# Crystals of space group Cmmm: calculated density and electron mean free path at 300 K

For 15 crystals of space group Cmmm, the density and electron mean free path at 300 K were calculated with r2SCAN using the unnamed code, and the results are collected in the following table.

```
crystal    density (g/cm³)  electron mean free path at 300 K (nm)
Pt3Rh               19.164                                    3.9
PdPt3               18.939                                    5.3
AgAu3               16.628                                   30.4
NbW                 13.707                                   14.1
Hf4CN3              13.484                                    7.0
VW                  13.352                                    7.9
ZrTa3C4             12.290                                    4.4
TaNbMo4             11.141                                   22.1
TaWSi2Ge2           10.638                                   14.3
TiTaMo4             10.594                                   14.9
NbWSi2Ge2            8.948                                   13.1
Y3HfN4               7.600                                   12.9
V5Ru                 7.480                                    4.8
V4C3                 5.769                                    4.0
Ti4CN3               5.290                                    5.2
```

The two ends of the range in density are marked by Pt3Rh, with 19.164 g/cm³, and by Ti4CN3, with 5.290 g/cm³. Comparing the density with the electron mean free path at 300 K across the table reveals no clear trend.